Crystals that contain nickel: shear modulus, density, transverse speed of sound and Poisson's ratio

Calculations with PBEsol in the unnamed plane-wave code gave the shear modulus, density, transverse speed of sound and Poisson's ratio of the 8 crystals that contain nickel in this table.

| crystal | structure | shear modulus (GPa) | density (g/cm³) | transverse speed of sound (km/s) | Poisson's ratio |
|---|---|---|---|---|---|
| ZrNi6Si4 | P-6m2 | 87.1 | 7.02 | 3.5 | 0.3147 |
| MgNi2Ge | Heusler | 44.9 | 7.17 | 2.5 | 0.3587 |
| Zr3TiNi4Ge4 | P-43m | 86.9 | 7.33 | 3.4 | 0.2617 |
| Zn3Ni | Cu3Au type | 49.0 | 8.51 | 2.4 | 0.3398 |
| NiPtAs4 | P2_1/c | 78.4 | 9.17 | 2.9 | 0.2670 |
| Fe5Ni4Pt | P4/mmm | 107.5 | 10.34 | 3.2 | 0.2897 |
| NiAgRu2 | I4/mmm | 81.5 | 11.42 | 2.7 | 0.3491 |
| LuNi2 | cubic Laves | 62.6 | 11.49 | 2.3 | 0.3133 |

Crystals with a higher shear modulus mostly have a higher transverse speed of sound. Compare LuNi2 and MgNi2Ge: LuNi2 has the higher shear modulus (62.6 GPa, 44.9 GPa), but the lower transverse speed of sound (2.3 km/s, 2.5 km/s). Of these, Fe5Ni4Pt has the highest shear modulus (107.5 GPa) and MgNi2Ge the lowest shear modulus (44.9 GPa).